## Volume per atom, minimum direct gap and density of crystals of three elements

For 9 crystals of three elements, r2SCAN+rVV10 calculations in the unnamed plane-wave code yield the volume per atom, minimum direct gap and density shown in the table. The mean atomic mass does not come from the calculations. It follows directly from the formula.

```
crystal	structure	volume per atom (Å³)	minimum direct gap (eV)	mean atomic mass (u)	density (g/cm³)
Sr5Br8Cl2	P4/n	30.280	5.20	76.55	4.198
Ca5Br8Cl2	P4/n	26.987	4.92	60.70	3.735
Ba5Br8Cl2	P4/n	34.315	4.85	93.12	4.506
Lu2Ti2O7	Fd-3m	11.274	3.11	50.70	7.467
TaNbO5	Cmmm	18.738	1.76	50.55	4.480
Cu4SeO	P-43m	17.038	1.39	58.19	5.671
SiPbP2	R3m	26.100	1.30	74.31	4.728
Mo2Te3S	Cm	23.944	1.08	101.13	7.013
Sc2GeSe4	R3m	24.513	0.91	68.35	4.630
```

- At 7.467 g/cm³, the density of Lu2Ti2O7 is the highest in the set. Ca5Br8Cl2 has the lowest, 3.735 g/cm³.
- In general, where the density is higher, the volume per atom is smaller.
- The trend fails for SiPbP2 against TaNbO5: SiPbP2 leads in density (4.728 g/cm³ against 4.480 g/cm³), but its volume per atom is larger (26.100 Å³ against 18.738 Å³).
- The crystal SiPbP2 is denser than TaNbO5 even though it has the larger volume per atom. Its atoms are heavier on average, 74.31 u against 50.55 u, and since density is mean atomic mass divided by volume per atom, the heavier atoms account for the difference.